For each of 10 crystals of the CdI2 type, the table lists the maximum zone-centre phonon frequency without LO shift, density, minimum optical phonon frequency and lattice parameter c. These are computed values, obtained with PBEsol as implemented in the unnamed plane-wave code.

\begin{tabular}{lrrrr}
\hline
crystal & max. phonon at Γ, no LO shift (cm⁻¹) & density (g/cm³) & min. optical phonon at Γ (cm⁻¹) & c (Å) \\
\hline
AgW2 & 183.4 & 16.549 & 68 & 2.62 \\
V2C & 703.3 & 5.964 & 226 & 4.48 \\
V2B & 669.1 & 5.628 & 244 & 4.54 \\
Mo2C & 624.5 & 9.204 & 201 & 4.62 \\
BaPb2 & 106.1 & 8.394 & 76 & 5.24 \\
RhTe2 & 197.3 & 8.487 & 118 & 5.30 \\
BaSn2 & 154.6 & 6.041 & 91 & 5.43 \\
Ag2F & 256.6 & 9.035 & 81 & 5.74 \\
TiTe2 & 277.1 & 6.601 & 100 & 6.45 \\
AuPd2 & 199.1 & 14.756 & 70 & 6.83 \\
\hline
\end{tabular}

On the whole, a higher minimum optical phonon frequency goes together with a lower density in this table. Compare Mo2C with BaPb2. The minimum optical phonon frequency of Mo2C is higher (201 cm⁻¹ against 76 cm⁻¹), while its density is higher (9.204 g/cm³ against 8.394 g/cm³), contrary to the tendency. The highest density in the table belongs to AgW2, at 16.549 g/cm³. The lowest belongs to V2B, at 5.628 g/cm³.